### Crystals of space group R3m: calculated degree of spin polarisation near the Fermi level and density of states near the Fermi level

The following table summarizes calculated degree of spin polarisation near the Fermi level and density of states near the Fermi level for 13 crystals of space group R3m. The calculations employed r2SCAN as implemented in the unnamed code.

| crystal | degree of spin polarisation (%) | DOS within 0.2 eV of the Fermi level (states/eV per atom) |
|---|---|---|
| Ni3Ag4Ir | 53 | 0.7 |
| HfVSiC | 8 | 0.5 |
| Ni4PdPt2 | 56 | 0.7 |
| Co3Ni3Ru | 55 | 1.1 |
| CoNi3Cu4 | 55 | 0.7 |
| CoNi3Pd4 | 64 | 0.8 |
| Ni3Ag4Rh | 56 | 0.8 |
| CoNi2Cu2 | 60 | 0.8 |
| TiCrCN | 52 | 0.4 |
| ZrVSiC | 2 | 0.5 |
| Ni3Ag4Mo | 38 | 0.7 |
| Co3Ni3Ir | 67 | 1.0 |
| FeCo3Ni3 | 71 | 0.9 |

A higher degree of spin polarisation near the Fermi level is, for the most part, accompanied by a higher density of states near the Fermi level. A counterexample is given by CoNi3Pd4 and Co3Ni3Ru. With a degree of spin polarisation near the Fermi level of 64 %, CoNi3Pd4 exceeds Co3Ni3Ru (55 %) in this respect, but its density of states near the Fermi level, 0.8 states/eV per atom, is lower than the 1.1 states/eV per atom found for Co3Ni3Ru.